### A survey of ionisation energy, band gap and mean nearest-neighbour distance in films with (010) faces

All entries in the table below, the ionisation energy, band gap and mean nearest-neighbour distance of 8 films with (010) faces, are results of calculations with PBE performed in CP2K 2026.2.

```
crystal,crystal structure,film,ionisation energy (eV),band gap (eV),mean nearest-neighbour distance (Å)
KYC4(010),C2/m,3.9 Å,5.87,3.1,1.74
Nb2O5(010),Pmmn,19.3 Å,5.90,1.4,1.87
SnSiO4(010),Cmmm,9.7 Å,7.26,1.0,1.87
TaNO(010),P2_1/c,5.1 Å,3.34,0.8,1.91
YTaO4(010),P2_1/c,7.4 Å,7.35,3.6,1.96
Cd2SnO4(010),–,"10 Å, Cd at the surface",5.76,0.5,2.14
Sr2Cl3F(010),–,"13 Å, F at the surface",6.49,5.0,2.73
Sr2BrCl3(010),–,"13 Å, Br at the surface",7.28,4.4,2.91
```

Of the crystals in the table, YTaO4(010) has the highest ionisation energy, at 7.35 eV, and TaNO(010) the lowest, at 3.34 eV. Crystals with a higher ionisation energy mostly show a larger band gap too, even if a few do not follow this pattern. Compare SnSiO4(010) with KYC4(010). Although SnSiO4(010) has the higher ionisation energy (7.26 eV versus 5.87 eV), its band gap of 1.0 eV is smaller than that of KYC4(010), which is 3.1 eV. Although SnSiO4(010) and Sr2BrCl3(010) share nearly the same ionisation energy (7.26 eV versus 7.28 eV), they differ clearly in band gap, at 1.0 eV and 4.4 eV.